The table below lists the Young's modulus and formation energy of 7 crystals of space group Pmm2, calculated with PET-OMat-S in UPET.

| crystal | Young's modulus (GPa) | formation energy (eV/atom) |
|---|---|---|
| MnFe2Co3Ni6 | 226.4 | -0.061 |
| Co3Ni2Cu3 | 188.3 | 0.100 |
| Ni6PdPt | 171.9 | -0.004 |
| Ni2Pt2WMo3 | 262.2 | -0.154 |
| MnCoB4 | 408.9 | -0.255 |
| Mn3NiPdPt | 113.3 | -0.197 |
| MnZn2NiTe4 | 31.7 | -0.233 |

Co3Ni2Cu3 has the highest formation energy in the table, at 0.100 eV/atom, and MnCoB4 the lowest, at -0.255 eV/atom. Knowing the Young's modulus of a crystal in this table tells you little about its formation energy. For the 4 crystals that contain manganese, the mean formation energy is -0.186 eV/atom, while the other crystals average -0.019 eV/atom.